The elastic constant C11, formation energy and lattice parameter c of crystals of space group R-3c that contain oxygen

We calculate the elastic constant C11, formation energy and lattice parameter c of 14 crystals of space group R-3c that contain oxygen with PBE, using the unnamed code, and collect the values in the table below.

```
crystal    C11 (GPa)  formation energy (eV/atom)  c (Å)
Sr3LiNbO6     164.90                      -2.761  11.25
Sr3LiTaO6     163.60                      -2.824  11.26
Sr3LiSbO6     157.37                      -2.370  11.32
AlInO3        309.19                      -2.165  13.03
Al2O3         448.17                      -2.982  13.12
Ga2O3         351.76                      -1.794  13.62
Rh2O3         346.40                      -0.667  14.02
ScInO3        259.84                      -2.398  14.26
Sc2O3         307.82                      -3.506  14.33
LiBiO3        191.53                      -1.175  14.45
ScGaO3        291.05                      -2.561  14.69
In2O3         257.33                      -1.526  14.76
Y2O3          253.08                      -3.526  15.19
ScBO3         320.77                      -3.011  15.47
```

Across the table, the lattice parameter c gives no clear indication of the formation energy. The series Al2O3 -2.982 eV/atom, Ga2O3 -1.794 eV/atom, In2O3 -1.526 eV/atom differs only in one element, taken from successive rows of one group, and the formation energy rises throughout.